### Calculated electron affinity and band gap of films with (100) faces

Each of the 11 films with (100) faces below is given with its electron affinity and band gap. These were calculated with optB88-vdW in CP2K. The geometries come from an earlier relaxation with PBE.

| crystal | crystal structure | film | electron affinity (eV) | band gap (eV) |
|---|---|---|---|---|
| ZrHfO4(100) | I-4m2 | 8.0 Å | 2.994 | 3.992 |
| ZnAg2SiSe4(100) | I-4 | 6.0 Å | 4.129 | 1.543 |
| Cd2SnF6(100) | I4/mmm | 7.9 Å | 4.581 | 1.416 |
| Cd4PbSe5(100) | Imm2 | 8.9 Å | 4.068 | 1.222 |
| SrZnPF(100) | – | 8 Å, Zn at the surface | 2.872 | 1.201 |
| ZnGeN2(100) | Pna2_1 | 8.3 Å | 4.721 | 1.087 |
| Sr2MgZnP2F2(100) | – | 8 Å, Mg at the surface | 3.010 | 0.719 |
| SiGe4(100) | C2/m | 17.4 Å, H-capped | 3.619 | 0.620 |
| Sr2ZnCdP2F2(100) | – | 8 Å, Cd at the surface | 3.302 | 0.428 |
| Pt3Ge2(100) | Cmcm | 3.5 Å | 5.030 | 0.207 |
| Na6PbO5(100) | I4mm | 7.8 Å | 3.775 | 0.145 |

Sorting these crystals by band gap gives no clear order in electron affinity. The mean electron affinity is 3.061 eV for the 3 crystals that contain phosphorus and 4.115 eV for the rest.